**Calculated values of Poisson's ratio and electron–phonon coupling constant for a set of crystals of two elements**

The table below lists the Poisson's ratio and electron–phonon coupling constant of 9 crystals of two elements, all calculated with PBEsol in the unnamed code.

```
crystal             Poisson's ratio  electron–phonon coupling λ
Ta3Mo (P4/mmm)                0.377                         0.7
TaNb7 (I4/mmm)                0.411                         1.3
YP (rock salt)                0.225                         0.1
VMo7 (P4/mmm)                 0.304                         0.3
NbMo (Cmme)                   0.330                         0.3
ZrSi2 (Cmcm)                  0.197                         0.2
Cu2Ir (I4/mmm)                0.342                         0.3
InPt3 (Cu3Au type)            0.350                         0.4
IrW (Pmma)                    0.262                         0.4
```

Looking at Poisson's ratio and electron–phonon coupling constant side by side, most crystals with a higher Poisson's ratio also show a larger electron–phonon coupling constant. An example that goes the other way: the Poisson's ratio of Cu2Ir (0.342) is higher than that of IrW (0.262), and still Cu2Ir has a smaller electron–phonon coupling constant, 0.3 compared with 0.4. Among the crystals in the table, TaNb7 has the largest electron–phonon coupling constant at 1.3, and YP has the smallest at 0.1.